Calculated bulk modulus, formation energy and Debye temperature of crystals that contain vanadium

The table lists the bulk modulus, formation energy and Debye temperature of 8 crystals that contain vanadium. All values were calculated with r2SCAN in the unnamed plane-wave code.

```
crystal      structure  bulk modulus (GPa)  formation energy (eV/atom)  elastic Debye temperature (K)
V2W        cubic Laves               248.3                     -0.0534                          413.2
NbV5CoRh          Pmm2               222.6                     -0.2021                          515.0
VMoSi2Ge2         Aem2               179.1                     -0.2297                          628.2
TaV2B6            R-3m               298.5                     -0.7219                          895.4
TaVN            P4/nmm               297.4                     -1.0001                          537.1
V2Cd2O7           C2/m                95.5                     -2.1725                          350.6
VO2           fluorite               273.6                     -2.2999                          702.0
MgTaVO6           Amm2                65.2                     -2.7352                          304.0
```

In most cases, where the Debye temperature is higher, the bulk modulus is higher. The trend fails for VMoSi2Ge2 against V2W. Debye temperature: 628.2 K and 413.2 K. Bulk modulus: 179.1 GPa and 248.3 GPa. The bulk modulus of VMoSi2Ge2 is lower despite the higher Debye temperature. The Debye temperature spans from 304.0 K for MgTaVO6 to 895.4 K for TaV2B6.